Calculations with PBE in ABINIT supplied the band gap and formation energy shown for the 10 crystals that contain hydrogen in this table. Mean atomic masses are listed for reference. They follow from the formulas rather than from the calculations.

```
crystal    structure  band gap (eV)  formation energy (eV/atom)  mean atomic mass (u)
BaHfH6          R-3m          0.000                       -0.18                    40
LiCuH2      P6_3/mmc          0.000                       -0.02                    18
Cs4InAgH8       Cmmm          0.000                        0.05                    54
CaHfH6          R-3m          0.000                       -0.29                    28
HfPbH6          R-3m          0.000                        0.12                    49
BaH2        P6_3/mmc          1.774                       -0.49                    46
AlH3            R-3c          2.194                        0.00                     8
LiH        rock salt          2.992                       -0.42                     4
LiHS          Pmc2_1          3.487                       -0.78                    13
LiHO          Pmc2_1          4.593                       -1.54                     8
```

The band gap and the formation energy largely move against each other, and a lower formation energy is found mostly among the crystals whose band gap is larger. Not every pair follows it, however. For AlH3 the band gap is 2.194 eV and for CaHfH6 it is 0.000 eV, so AlH3 has the larger band gap, but its formation energy of 0.00 eV/atom is higher than the -0.29 eV/atom found for CaHfH6.

Taking only the 4 crystals that contain lithium, the formation energy averages -0.69 eV/atom, whereas the others average -0.13 eV/atom. The formation energy ranges from -1.54 eV/atom for LiHO to 0.12 eV/atom for HfPbH6.

The band gaps obtained with PBE are generally lower than those found by measurement.